# Mean nearest-neighbour distance, minimum direct gap and ionisation energy of films with (100) faces

The mean nearest-neighbour distance, minimum direct gap and ionisation energy tabulated here were calculated for 21 films with (100) faces. The calculations used PBEsol and were run in VASP.

```
crystal             crystal structure                     film  mean nearest-neighbour distance (Å)  minimum direct gap (eV)  ionisation energy (eV)
Zn3Te2Se(100)                    Imm2                    4.2 Å                               2.4421                      2.4                    5.50
Al3In2As5(100)                   Imm2                    6.2 Å                               2.4893                      0.6                    5.23
In2O3(100)                       C2/m                   11.6 Å                               2.0891                      0.7                    6.43
MgZn3S4(100)                   Pmn2_1                    9.6 Å                               2.2959                      2.7                    6.13
MgZn2Te2Se(100)                  Imm2                    4.3 Å                               2.4917                      2.4                    5.60
Al2InAs3(100)                   I-4m2                    4.1 Å                               2.4385                      1.7                    5.34
AlIn2As3(100)                   I-4m2                    8.4 Å                               2.5384                      1.1                    5.02
K2MgCl4(100)                   I4/mmm                    4.9 Å                               2.6165                      5.1                    6.50
Ga2O3(100)                       C2/m                   11.9 Å                               1.8670                      2.2                    7.07
HfTiO4(100)                     I-4m2                    7.8 Å                               1.8980                      3.3                    6.87
Sn4PbSe5(100)                  I4/mmm                    8.5 Å                               2.7885                      0.7                    4.52
YSc2InN4(100)                   I-4m2                    9.3 Å                               2.2114                      1.0                    3.76
ZrO2(100)                    P4_2/nmc                    8.9 Å                               2.0563                      3.1                    5.16
Ga2InP3(100)                    I-4m2                    3.9 Å                               2.3219                      1.5                    5.30
Ga5P4N(100)                      Imm2                    5.6 Å                               2.1688                      0.8                    5.34
Sc3AlN4(100)                   I4/mmm                   11.0 Å                               2.1104                      0.4                    3.67
BaLa2Cl8(100)                    C2/m                    8.4 Å                               2.8372                      4.1                    7.46
Ca2Mg10Zn3O15(100)                  –  13 Å, Ca at the surface                               2.0513                      0.6                    2.97
In5Sb2As3(100)                  I-4m2                    4.4 Å                               2.6523                      0.9                    4.75
La2Zn2SbPO2(100)                    –    8 Å, P at the surface                               2.3600                      0.6                    2.81
Al4GaP5(100)                     Imm2                    5.8 Å                               2.3399                      0.6                    5.57
```

In terms of minimum direct gap, K2MgCl4(100) (5.1 eV) and Sc3AlN4(100) (0.4 eV) mark the two ends of the range. Crystals with a larger minimum direct gap tend, on the whole, to have a higher ionisation energy as well. One departure from the trend involves ZrO2(100) and In2O3(100). The minimum direct gap is 3.1 eV for ZrO2(100) and 0.7 eV for In2O3(100), whereas the ionisation energy is 5.16 eV and 6.43 eV respectively, so the ionisation energy of ZrO2(100) is lower despite its larger minimum direct gap. AlIn2As3(100) and Al4GaP5(100) also run against the tendency, in that the larger minimum direct gap belongs to AlIn2As3(100) (1.1 eV, against 0.6 eV for Al4GaP5(100)), while the ionisation energy of AlIn2As3(100), 5.02 eV, is lower than the 5.57 eV found for Al4GaP5(100). Averaged over the 4 crystals that contain magnesium, the minimum direct gap is 2.7 eV. For the remaining crystals the average is 1.5 eV.